# Gap between filled and empty levels and maximum atomic spin moment in a set of selenium-doped crystals

This table reports calculated gap between filled and empty levels and maximum atomic spin moment for 13 selenium-doped crystals. The calculations were made with PBE in CP2K. The geometry of each crystal comes from a prior relaxation with PBEsol.

| crystal | crystal structure | defect | gap between filled and empty levels (eV) | max. spin moment of an atom (μB) |
|---|---|---|---|---|
| CaF2 | fluorite | Se-doped, cell of 24 atoms | 0.000 | 0.796 |
| Na2HCl | R-3m | Se-doped, −0.8% biaxial strain in the (0001) plane, cell of 28 atoms | 0.000 | 0.855 |
| KCl | rock salt | Se-doped, cell of 32 atoms | 0.000 | 0.933 |
| Rb2AgMoCl6 | Fm-3m | Se-doped, cell of 30 atoms | 0.000 | 2.853 |
| LiCrPBr | P3m1 | Se-doped, cell of 36 atoms | 0.000 | 3.390 |
| Cs2YAgCl6 | Fm-3m | Se-doped, cell of 30 atoms | 0.068 | 0.835 |
| LiCl | Immm | Se-doped, +1.5% biaxial strain in the (110) plane, cell of 54 atoms | 0.230 | 0.840 |
| LiBrO4 | – | Se-doped, sheet, cell of 24 atoms | 0.231 | 0.252 |
| NiF2 | rutile | Se-doped, −0.8% biaxial strain in the (001) plane, cell of 24 atoms | 0.234 | 1.650 |
| Cs2IBr | P4/mmm | Se-doped, cell of 32 atoms | 0.302 | 0.979 |
| CsI3 | Pnma | Se-doped, cell of 32 atoms | 0.336 | 0.336 |
| LiI | wurtzite | Se-doped, cell of 36 atoms | 0.442 | 0.824 |
| MnS | R-3m | Se-doped, cell of 28 atoms | 0.672 | 4.406 |

The maximum atomic spin moment does not follow the gap between filled and empty levels in any evident way here. The maximum atomic spin moment ranges from 0.252 μB for Se-doped LiBrO4 to 4.406 μB for Se-doped MnS.